# Table of densities of states near the Fermi level for crystals that contain yttrium

We calculate the densities of states near the Fermi level of 8 crystals that contain yttrium. We use PBEsol and run the calculations in FLEUR MaX-R8.1. The table below shows the results. Before these calculations we relax all structures with r2SCAN. The column of mean atomic mass needs no calculation. The formula determines it.

```
crystal    structure  DOS within 0.2 eV of the Fermi level (states/eV per atom)  mean atomic mass (u)
Y3Zn2Ag       P4/mmm                                                      0.965                 84.22
YRh3B          Pm-3m                                                      0.699                 81.69
YNi2     cubic Laves                                                      0.528                 68.76
YGa2          P6/mmm                                                      0.398                 76.12
YBi        rock salt                                                      0.154                148.94
YMg2SbC       P4/mmm                                                      0.116                 54.26
YP         rock salt                                                      0.111                 59.94
YMg2PC          P4mm                                                      0.090                 36.10
```

At the top of the density of states near the Fermi level scale stands Y3Zn2Ag, with 0.965 states/eV per atom. At the bottom stands YMg2PC, with 0.090 states/eV per atom. The table shows a trend. The mean atomic mass is usually higher in crystals whose density of states near the Fermi level is higher. An exception is YRh3B against YBi. Its density of states near the Fermi level is higher (0.699 states/eV per atom against 0.154 states/eV per atom), yet its mean atomic mass is lower (81.69 u against 148.94 u).